Crystals that contain selenium: mean nearest-neighbour distances

The table lists the mean nearest-neighbour distances of 11 crystals that contain selenium, calculated with CHGNet 0.3.0 in the chgnet package. Unlike the other columns, the mean atomic mass comes directly from the formula.

```
crystal     structure  mean nearest-neighbour distance (Å)  mean atomic mass (u)
Cd2SeS           R-3m                                2.794                    84
SrIn2Se4         Cccm                                2.721                    90
Ge2TeSe            Cm                                2.718                    88
MgZn2Te2Se       Imm2                                2.607                    82
AlGaIn2Se6         R3                                2.566                    80
SrGa2Se4         Cccm                                2.565                    78
Zn2TeSe           R3m                                2.544                    84
Zn2SeS           P3m1                                2.397                    60
CaTiSeO2         Amm2                                2.177                    40
FeCuSeO          P3m1                                2.117                    54
CuSeO4           Cmcm                                1.728                    34
```

The mean nearest-neighbour distance ranges from 1.728 Å for CuSeO4 to 2.794 Å for Cd2SeS. Crystals with a larger mean nearest-neighbour distance mostly have a higher mean atomic mass as well. Compare AlGaIn2Se6 with Zn2TeSe: the mean nearest-neighbour distance is 2.566 Å and 2.544 Å respectively, so AlGaIn2Se6 has the larger mean nearest-neighbour distance, yet its mean atomic mass is lower (80 u against 84 u).